The following table gives calculated values for 11 films with (100) faces that contain oxygen: the electron affinity and band gap, obtained with PBEsol in CP2K. Before these calculations, the structures had been relaxed with PBE.

```json
[
  {"crystal": "TaVO5(100)", "crystal structure": "Pmn2_1", "film": "7.5 Å", "electron affinity (eV)": 5.07, "band gap (eV)": 1.95},
  {"crystal": "MgCu2O3(100)", "crystal structure": "Pmmn", "film": "8.1 Å", "electron affinity (eV)": 4.51, "band gap (eV)": 0.15},
  {"crystal": "PbSbClO2(100)", "crystal structure": "Cmcm", "film": "5.7 Å", "electron affinity (eV)": 4.45, "band gap (eV)": 1.96},
  {"crystal": "InBiO3(100)", "crystal structure": "Pnma", "film": "9.1 Å", "electron affinity (eV)": 4.22, "band gap (eV)": 1.65},
  {"crystal": "YNbO4(100)", "crystal structure": "P2_1", "film": "10.4 Å", "electron affinity (eV)": 4.03, "band gap (eV)": 2.87},
  {"crystal": "ZrHfO4(100)", "crystal structure": "P2_1", "film": "5.1 Å", "electron affinity (eV)": 4.00, "band gap (eV)": 3.43},
  {"crystal": "HfTiO4(100)", "crystal structure": "C2/m", "film": "15.4 Å", "electron affinity (eV)": 3.91, "band gap (eV)": 2.23},
  {"crystal": "NaTaO3(100)", "crystal structure": "Cmcm", "film": "3.6 Å", "electron affinity (eV)": 3.52, "band gap (eV)": 3.01},
  {"crystal": "SiO2(100)", "crystal structure": "P2_1", "film": "4.4 Å", "electron affinity (eV)": 3.05, "band gap (eV)": 5.31},
  {"crystal": "Al2O3(100)", "crystal structure": "C2/m", "film": "11.6 Å", "electron affinity (eV)": 2.79, "band gap (eV)": 4.15},
  {"crystal": "BaSrZrHfO6(100)", "crystal structure": "I-4", "film": "11.7 Å", "electron affinity (eV)": 2.16, "band gap (eV)": 3.63}
]
```

Of the crystals in the table, TaVO5(100) has the largest electron affinity (5.07 eV) and BaSrZrHfO6(100) has the smallest electron affinity (2.16 eV). On the whole, the band gap and the electron affinity move in opposite directions: where the band gap is larger, the electron affinity is mostly smaller. An exception can be seen in SiO2(100) and BaSrZrHfO6(100). With a band gap of 5.31 eV against 3.63 eV, SiO2(100) has the larger band gap, and still its electron affinity is larger: 3.05 eV against 2.16 eV for BaSrZrHfO6(100).